Effective hole mass, effective electron mass and minimum direct gap of single layers

For 7 single layers, I computed the effective hole mass, effective electron mass and minimum direct gap with CP2K at the optB88-vdW level, and the results are collected in the following table. The crystal structures were relaxed beforehand with a different method, PBE+D3(BJ).

<table>
<tr><th>crystal</th><th>hole mass (mₑ)</th><th>electron mass (mₑ)</th><th>minimum direct gap (eV)</th></tr>
<tr><td>PtS2</td><td>1.8</td><td>0.39</td><td>1.94</td></tr>
<tr><td>BiSbTe2Se</td><td>0.6</td><td>0.11</td><td>1.21</td></tr>
<tr><td>Ga2TeSe</td><td>0.2</td><td>0.15</td><td>1.22</td></tr>
<tr><td>WMoTeSe3</td><td>0.6</td><td>0.54</td><td>1.37</td></tr>
<tr><td>WMo2Se4S2</td><td>0.6</td><td>0.60</td><td>1.63</td></tr>
<tr><td>HfSn2Se6</td><td>0.3</td><td>0.42</td><td>0.87</td></tr>
<tr><td>Bi2Sb2Te4SeS</td><td>0.5</td><td>0.11</td><td>1.08</td></tr>
</table>

Among these crystals, the minimum direct gap reaches its maximum of 1.94 eV for PtS2 and its minimum of 0.87 eV for HfSn2Se6. Where one crystal has a larger effective hole mass than another, its minimum direct gap is in most cases larger too. Compared with Ga2TeSe, Bi2Sb2Te4SeS has a larger effective hole mass, 0.5 mₑ against 0.2 mₑ. Its minimum direct gap, however, is smaller: 1.08 eV for Bi2Sb2Te4SeS and 1.22 eV for Ga2TeSe. Of the crystals in the table, 3 contain sulfur. Their mean minimum direct gap is 1.55 eV, compared with 1.17 eV for the remaining ones.